Formation energy, volume per atom and density computed for a set of crystals that contain zinc

Calculations with r2SCAN in the unnamed plane-wave code gave the formation energy, volume per atom and density of the 7 crystals that contain zinc listed here.

```json
[
  {"crystal": "ZnSnBiP (I2_12_12_1)", "formation energy (eV/atom)": -0.04, "volume per atom (Å³)": 28.0, "density (g/cm³)": 6.28},
  {"crystal": "ZnCdSn2As2P2 (P1)", "formation energy (eV/atom)": -0.22, "volume per atom (Å³)": 25.4, "density (g/cm³)": 5.13},
  {"crystal": "LaMg2Zn2 (I4/mmm)", "formation energy (eV/atom)": -0.26, "volume per atom (Å³)": 23.0, "density (g/cm³)": 4.60},
  {"crystal": "Zn4CdTeSe4 (R3m)", "formation energy (eV/atom)": -0.73, "volume per atom (Å³)": 25.0, "density (g/cm³)": 5.44},
  {"crystal": "ZnCdSe2 (Cm)", "formation energy (eV/atom)": -0.78, "volume per atom (Å³)": 25.7, "density (g/cm³)": 5.43},
  {"crystal": "Zn2CdWO6 (Imm2)", "formation energy (eV/atom)": -1.59, "volume per atom (Å³)": 15.0, "density (g/cm³)": 5.79},
  {"crystal": "MgZnO2 (C2/c)", "formation energy (eV/atom)": -2.26, "volume per atom (Å³)": 9.5, "density (g/cm³)": 5.31}
]
```

As a tendency, the formation energy was higher for crystals with a larger volume per atom. Against this tendency, the formation energy of ZnCdSe2 (-0.78 eV/atom) was lower than that of LaMg2Zn2 (-0.26 eV/atom), even though its volume per atom was larger (25.7 Å³ against 23.0 Å³).